**Calculated Young's modulus, bulk modulus and volume per atom of crystals of space group P-43m**

The table covers 17 crystals of space group P-43m. Its columns give the Young's modulus, bulk modulus and volume per atom, as calculated with PET-OMat-S in UPET. The mean atomic mass comes from the formula alone, not from the calculations.

```
crystal         Young's modulus (GPa)  bulk modulus (GPa)  mean atomic mass (u)  volume per atom (Å³)
GaAl3N4                         295.2              185.98                  25.8                10.924
Al3InP4                         105.9               75.23                  40.0                22.107
Zn3BeS4                         100.2               74.11                  41.7                18.644
Mn4Al4Co3NiSi4                  256.4              203.99                  42.2                11.200
Na3Li4AgSe4                      29.3               31.92                  43.4                22.134
Al4As3P                         103.6               70.74                  45.5                22.844
V3MnFe4Co4Si4                   260.3              224.54                  48.7                11.182
V3Co4MoSi4                      253.9              195.13                  49.7                13.515
Zn3CdS4                          76.0               64.30                  54.6                21.596
Si5Sn3                           94.2               60.62                  62.1                25.795
GaIn3P4                          85.4               62.60                  67.3                24.960
TaSi3Ge4                         71.4               68.24                  69.5                23.265
Cd4SeS3                          46.7               50.43                  78.1                27.051
Si3Sb4                           60.4               43.48                  81.6                28.637
MgMn3Te4                         31.5               38.42                  87.4                32.948
Zr4Ni3PdSn4                     166.9              120.73                  93.5                19.934
PdPtSi                           87.2              171.62                 109.9                15.703
```

The table shows a tendency. The higher the Young's modulus, the higher the bulk modulus, in most cases. The tendency does not hold for Al4As3P and PdPtSi. The Young's modulus of Al4As3P is higher: 103.6 GPa against 87.2 GPa. But its bulk modulus is lower: 70.74 GPa against 171.62 GPa.